**Mean nearest-neighbour distance, effective electron mass and minimum direct gap of crystals of four elements from calculation**

Calculations with PBEsol in VASP provided the mean nearest-neighbour distance, effective electron mass and minimum direct gap of the 9 crystals of four elements listed here.

```json
[
  {"crystal": "Al4GaB7N12", "structure": "P3m1", "mean nearest-neighbour distance (Å)": 1.6201, "electron mass (mₑ)": 0.44, "minimum direct gap (eV)": 2.73},
  {"crystal": "Al3In2P4N", "structure": "Cm", "mean nearest-neighbour distance (Å)": 2.2614, "electron mass (mₑ)": 0.16, "minimum direct gap (eV)": 0.71},
  {"crystal": "HfWH2O6", "structure": "R-3", "mean nearest-neighbour distance (Å)": 1.5584, "electron mass (mₑ)": 0.62, "minimum direct gap (eV)": 2.57},
  {"crystal": "Zr2GeSnO8", "structure": "P-4m2", "mean nearest-neighbour distance (Å)": 2.0006, "electron mass (mₑ)": 0.29, "minimum direct gap (eV)": 1.00},
  {"crystal": "MgZn4Se4S", "structure": "Imm2", "mean nearest-neighbour distance (Å)": 2.4246, "electron mass (mₑ)": 0.12, "minimum direct gap (eV)": 1.47},
  {"crystal": "SrSc2B2O7", "structure": "R32", "mean nearest-neighbour distance (Å)": 1.6042, "electron mass (mₑ)": 0.62, "minimum direct gap (eV)": 4.56},
  {"crystal": "ScAlSi2O7", "structure": "C2", "mean nearest-neighbour distance (Å)": 1.6980, "electron mass (mₑ)": 1.50, "minimum direct gap (eV)": 4.70},
  {"crystal": "K6ZnCdH10", "structure": "I-42m", "mean nearest-neighbour distance (Å)": 2.1553, "electron mass (mₑ)": 0.59, "minimum direct gap (eV)": 3.49},
  {"crystal": "CaZrAl2O6", "structure": "Imm2", "mean nearest-neighbour distance (Å)": 1.9363, "electron mass (mₑ)": 1.19, "minimum direct gap (eV)": 3.61}
]
```

The mean nearest-neighbour distance ranges from 1.5584 Å for HfWH2O6 to 2.4246 Å for MgZn4Se4S. The mean nearest-neighbour distance and the effective electron mass tend to run in opposite directions: a larger mean nearest-neighbour distance usually comes with a smaller effective electron mass. The tendency fails for ScAlSi2O7 and HfWH2O6. Although ScAlSi2O7 has the larger mean nearest-neighbour distance, 1.6980 Å against 1.5584 Å, its effective electron mass of 1.50 mₑ is larger than the 0.62 mₑ of HfWH2O6. The same holds for CaZrAl2O6 relative to Al4GaB7N12: the mean nearest-neighbour distance is larger for CaZrAl2O6 (1.9363 Å vs. 1.6201 Å), whereas the effective electron mass is larger (1.19 mₑ vs. 0.44 mₑ).